### Data on transverse speed of sound, shear modulus, elastic constant C12 and elastic constant C11 for crystals of three elements

Covered here: 17 crystals of three elements, each with its transverse speed of sound, shear modulus, elastic constant C12 and elastic constant C11 as calculated by PBE+D3(BJ) in CP2K.

```
crystal                     transverse speed of sound (km/s)  shear modulus (GPa)  C12 (GPa)  C11 (GPa)
Mg4ZnO5 (I4/m)                                           5.2                112.6         84      289.8
MgGeO3 (R-3)                                             4.5                 94.7        125      335.4
ZnSiN2 (R3m)                                             4.4                 93.3        109      322.8
AlBAs2 (P-4m2)                                           3.9                 63.9         22      182.4
Al2AsP (R3m)                                             3.8                 45.1         50      148.4
Sr3PbO (Pm-3m)                                           2.5                 36.4         21       86.0
AlIn2As3 (P3m1)                                          2.4                 29.6         39      103.7
Ca2LiGa (Heusler)                                        3.0                 24.0         21       51.6
MgAuSn (half-Heusler)                                    1.7                 23.1         57      106.8
Ca2LiTl (Heusler)                                        2.2                 21.9         21       46.0
Ca2LiIn (Heusler)                                        2.7                 21.8         22       46.0
LiMgSn (half-Heusler)                                    2.3                 20.9         26       56.4
GaPO4 (I-4)                                              2.4                 18.6         −5       53.4
K2BaS2 (P-3m1)                                           2.2                 14.1         19       47.8
Li3SI (R3)                                               2.2                 14.1         14       54.4
CsPbBr3 (cubic perovskite)                               1.4                  9.2          6       50.1
Cd2AsCl (R3m)                                            1.2                  7.1         44       60.0
```

Crystals with a higher transverse speed of sound mostly have a higher shear modulus as well, though not without exceptions. For GaPO4 (transverse speed of sound 2.4 km/s, shear modulus 18.6 GPa) and MgAuSn (transverse speed of sound 1.7 km/s, shear modulus 23.1 GPa), the tendency fails: the higher transverse speed of sound belongs to GaPO4, yet its shear modulus is lower. Ca2LiIn is another exception: its transverse speed of sound is higher than that of AlIn2As3 (2.7 km/s vs. 2.4 km/s), yet its shear modulus is lower (21.8 GPa vs. 29.6 GPa).